# Results for crystals of space group P4mm: maximum zone-centre phonon frequency without LO shift, elastic constant C12 and elastic constant C33

For this table we calculated the maximum zone-centre phonon frequency without LO shift, elastic constant C12 and elastic constant C33 of 7 crystals of space group P4mm, using EAM as implemented in LAMMPS 22 Jul 2025.

| crystal | max. phonon at Γ, no LO shift (cm⁻¹) | C12 (GPa) | C33 (GPa) |
|---|---|---|---|
| Au5Pt3 | 137.2 | 146 | 185.8 |
| ZrTaCu2 | 246.3 | 52 | 161.0 |
| Co2Ni2PdPt3 | 249.8 | 143 | 236.0 |
| Co3Cu3Pt2 | 278.0 | 156 | 210.5 |
| Fe2Co3Pd3 | 279.8 | 141 | 195.3 |
| Fe2Co3Pt3 | 284.1 | 168 | 184.8 |
| Fe2Co3Ni3 | 310.1 | 143 | 192.6 |

In this table, elastic constant C12 and maximum zone-centre phonon frequency without LO shift do not appear to be related in any clear way. There is no consistent trend in the maximum zone-centre phonon frequency without LO shift through Fe2Co3Ni3 310.1 cm⁻¹, Fe2Co3Pd3 279.8 cm⁻¹, Fe2Co3Pt3 284.1 cm⁻¹, even though only one element changes, down a single group. If you sort by maximum zone-centre phonon frequency without LO shift, Fe2Co3Ni3 comes out on top with 310.1 cm⁻¹, while Au5Pt3 sits at the bottom with 137.2 cm⁻¹.